For 9 crystals that contain gallium, the mean nearest-neighbour distance, density of states near the Fermi level and density were calculated with PBEsol, using Quantum ESPRESSO 7.5, and the results are collected in the following table.

| crystal | structure | mean nearest-neighbour distance (Å) | DOS within 0.2 eV of the Fermi level (states/eV per atom) | density (g/cm³) |
|---|---|---|---|---|
| GaInTe2 | R-3m | 2.964 | 0.419 | 6.845 |
| GaAg3 | Cu3Au type | 2.852 | 0.309 | 9.957 |
| Ga4Pb | P4/nbm | 2.793 | 0.450 | 7.561 |
| VGaPt2 | Heusler | 2.665 | 1.172 | 14.557 |
| VGa2 | P6_222 | 2.561 | 0.866 | 7.224 |
| Ga3Ni5 | Cmmm | 2.435 | 0.468 | 9.136 |
| CsGaSeO | Pmm2 | 2.284 | 0.214 | 4.980 |
| Ga2SbN | P-4m2 | 2.225 | 0.445 | 6.225 |
| AlGaAsN | Pmm2 | 2.092 | 0.169 | 4.803 |

In general, the density of states near the Fermi level increases with the density, although the correspondence is not strict. One departure concerns GaAg3 and VGa2. With a density of 9.957 g/cm³, GaAg3 exceeds VGa2 (7.224 g/cm³), while its density of states near the Fermi level, at 0.309 states/eV per atom, is lower than that of VGa2, at 0.866 states/eV per atom. Of the crystals listed, VGaPt2 has the highest density, at 14.557 g/cm³, and AlGaAsN the lowest density, at 4.803 g/cm³.